Crystals of two elements: calculated electronic permittivity and formation energy

I calculated electronic permittivity and formation energy for 9 crystals of two elements with PBE, using Quantum ESPRESSO 7.5. The results are collected in the table below.

| crystal | structure | electronic relative permittivity | formation energy (eV/atom) |
|---|---|---|---|
| CsH | CsCl type | 3.589 | -0.1247 |
| MgH2 | rutile | 3.972 | -0.1933 |
| GaP | zinc blende | 10.774 | -0.4314 |
| AgCl | rock salt | 4.965 | -0.4586 |
| TlI | CsCl type | 6.640 | -0.7378 |
| LiCl | rock salt | 2.948 | -1.8633 |
| BaCl2 | fluorite | 2.880 | -2.6255 |
| HfO2 | I4_1/amd | 3.999 | -3.4864 |
| HfO2 | rutile | 4.536 | -3.5245 |

Comparing the formation energy with the electronic permittivity, I find no consistent pattern. The largest value of electronic permittivity in this set, 10.774, is that of GaP. The smallest, 2.880, is that of BaCl2.